The formation energy, maximum atomic spin moment and mean nearest-neighbour distance of 11 crystals of space group P2/m were calculated with PBEsol in VASP 6.6.1 and are gathered in the table that follows. The column of mean atomic masses is derived from the formulas and is independent of the calculations.

\begin{tabular}{lrrrr}
\hline
crystal & mean atomic mass (u) & formation energy (eV/atom) & max. spin moment of an atom (μB) & mean nearest-neighbour distance (Å) \\
\hline
Ni2Pt & 104.2 & -0.049 & 0.74 & 2.5184 \\
Ni7Pd & 64.7 & 0.038 & 0.68 & 2.4454 \\
Al7Co5Pt2 & 62.4 & -0.707 & 0.61 & 2.4688 \\
CoNi2Cu & 60.0 & 0.079 & 1.63 & 2.4425 \\
Co5Ni & 58.9 & 0.013 & 1.65 & 2.4353 \\
Fe3Co3Ni2 & 57.7 & 0.017 & 2.51 & 2.4545 \\
MnFe3 & 55.6 & 0.049 & 2.09 & 2.3889 \\
TiAl8CoNi4 & 39.8 & -0.539 & 0.38 & 2.4289 \\
SrLiFeO3 & 33.1 & -1.993 & 2.56 & 1.9414 \\
TiV3O8 & 27.4 & -2.623 & 1.13 & 1.9027 \\
MnCrB8 & 19.3 & -0.344 & 0.55 & 1.7789 \\
\hline
\end{tabular}

Of the crystals in the table, Ni2Pt has the largest mean nearest-neighbour distance, at 2.5184 Å, and MnCrB8 has the smallest, at 1.7789 Å. The mean nearest-neighbour distance and the mean atomic mass move largely in step, and a higher mean atomic mass is found mostly among the crystals whose mean nearest-neighbour distance is larger. Compare Fe3Co3Ni2 with CoNi2Cu. The former has the larger mean nearest-neighbour distance, 2.4545 Å against 2.4425 Å, but its mean atomic mass is lower, 57.7 u against 60.0 u.